### Table of electron affinity and minimum direct gap for films with (110) faces

This table covers 8 films with (110) faces. For each crystal it gives the electron affinity and minimum direct gap. The values come from calculations with PBEsol, run in GPAW 26.7.0.

| crystal | crystal structure | film | electron affinity (eV) | minimum direct gap (eV) |
|---|---|---|---|---|
| SrSe(110) | rock salt | 11.0 Å | 2.392 | 1.65 |
| AlN(110) | zinc blende | 18.6 Å | 3.031 | 2.76 |
| KCl(110) | rock salt | 8.8 Å | 1.392 | 4.46 |
| C(110) | diamond | 8.8 Å, H-capped | 0.986 | 2.12 |
| CsCl(110) | – | 14 Å, Cl at the surface | 0.951 | 4.50 |
| SrCaSbI(110) | P4/mmm | 13.2 Å | 3.233 | 0.33 |
| SnS2(110) | I-42d | 7.8 Å | 4.913 | 1.58 |
| In5Sb3P2(110) | – | 12 Å, P at the surface | 4.441 | 0.32 |

Where the electron affinity is larger, the minimum direct gap is usually smaller. AlN(110) and SrSe(110) go against this tendency. The electron affinity of AlN(110) is larger, at 3.031 eV against 2.392 eV. Yet its minimum direct gap is larger, at 2.76 eV against 1.65 eV. The largest minimum direct gap belongs to CsCl(110). The smallest minimum direct gap belongs to In5Sb3P2(110).